## Formation energy, density and mean nearest-neighbour distance of crystals of space group P-3m1 that contain nitrogen from calculation

For 6 crystals of space group P-3m1 that contain nitrogen, the formation energy, density and mean nearest-neighbour distance given in the table were obtained from PBE calculations performed with VASP. The mean atomic mass requires no calculation, as it is fixed by the chemical formula.

| crystal | formation energy (eV/atom) | density (g/cm³) | mean atomic mass (u) | mean nearest-neighbour distance (Å) |
|---|---|---|---|---|
| Hf5NbN6 | -1.63 | 12.85 | 89 | 2.25 |
| Hf2NbN3 | -1.52 | 11.96 | 82 | 2.23 |
| ZrHf2CN2 | -1.55 | 11.14 | 81 | 2.30 |
| LaIn2N3 | -0.22 | 7.67 | 68 | 2.44 |
| Zr2NbN3 | -1.51 | 7.54 | 53 | 2.26 |
| Ti2NbN3 | -1.50 | 6.39 | 38 | 2.14 |

- In general, a higher density goes along with a lower formation energy in this set.
- This trend does not hold for every pair, however. Of Hf2NbN3 and ZrHf2CN2, Hf2NbN3 has the higher density (11.96 g/cm³ against 11.14 g/cm³), yet its formation energy (-1.52 eV/atom) is higher than that of ZrHf2CN2 (-1.55 eV/atom).
- The 3 crystals that contain hafnium have a mean formation energy of -1.57 eV/atom, while the remaining ones average -1.08 eV/atom.